**Calculated density of states near the Fermi level and Fermi velocity for elemental crystals**

The table lists density of states near the Fermi level and Fermi velocity for 13 elemental crystals, calculated with LDA (VWN) in FLEUR. Relaxation was done separately, with PBE, ahead of these calculations.

| crystal | DOS within 0.2 eV of the Fermi level (states/eV per atom) | mean Fermi velocity (×10⁵ m/s) |
|---|---|---|
| Al (fcc) | 0.40 | 15.23 |
| Au (fcc) | 0.30 | 13.01 |
| Mg (bcc) | 0.43 | 11.50 |
| Cu (P6_3/mmc) | 0.32 | 9.74 |
| W (bcc) | 0.47 | 8.06 |
| Ru (hcp) | 0.81 | 6.73 |
| Ru (fcc) | 1.10 | 6.70 |
| Rh (fcc) | 1.35 | 5.92 |
| W (fcc) | 1.31 | 4.84 |
| Ru (bcc) | 2.03 | 3.61 |
| Pd (fcc) | 2.26 | 2.80 |
| Ni (fcc) | 1.78 | 2.71 |
| Ti (hcp) | 1.14 | 2.46 |

The Fermi velocity tends to fall as the density of states near the Fermi level rises, with some exceptions. Ru (bcc) and Ti run against this: Ru (bcc) has the higher density of states near the Fermi level (2.03 states/eV per atom against 1.14 states/eV per atom), yet its Fermi velocity is higher, 3.61 ×10⁵ m/s against 2.46 ×10⁵ m/s.